## Band gap, density and volume per atom of crystals of three elements

This table holds the band gap, density and volume per atom of 9 crystals of three elements. The numbers come from LAK calculations run in VASP.

\begin{tabular}{lrrr}
\hline
crystal & band gap (eV) & density (g/cm³) & volume per atom (Å³) \\
\hline
Y6Al2N (Fm-3m) & 0.000 & 4.38 & 25.36 \\
YNiSi3 (Cmmm) & 0.000 & 4.67 & 16.49 \\
Ti2Si3Ge (C222) & 0.000 & 4.78 & 14.64 \\
TiVRu2 (Heusler) & 0.000 & 8.68 & 14.40 \\
InCuO2 (R-3m) & 0.723 & 6.13 & 14.25 \\
Al4RuOs3 (Im-3m) & 0.000 & 11.88 & 13.62 \\
CaSnO3 (cubic perovskite) & 2.850 & 5.24 & 13.11 \\
Co2Ni3Si10 (I4/mmm) & 0.000 & 4.93 & 12.91 \\
Ta2VN3 (P-6) & 0.000 & 11.45 & 11.00 \\
\hline
\end{tabular}

Crystals with a larger volume per atom tend to have a lower density. Compare TiVRu2 (volume per atom 14.40 Å³, density 8.68 g/cm³) with Co2Ni3Si10 (volume per atom 12.91 Å³, density 4.93 g/cm³). TiVRu2 has the larger volume per atom, yet the higher density. The mean atomic mass is 75 u for TiVRu2 and 38 u for Co2Ni3Si10. This explains why TiVRu2 is denser, even with more volume per atom. Density is mass per atom divided by volume per atom. The volume per atom spans from 11.00 Å³ for Ta2VN3 to 25.36 Å³ for Y6Al2N. Similar volume per atom does not mean similar density. Ti2Si3Ge has 14.64 Å³ and TiVRu2 has 14.40 Å³. But the density is 4.78 g/cm³ for Ti2Si3Ge and 8.68 g/cm³ for TiVRu2.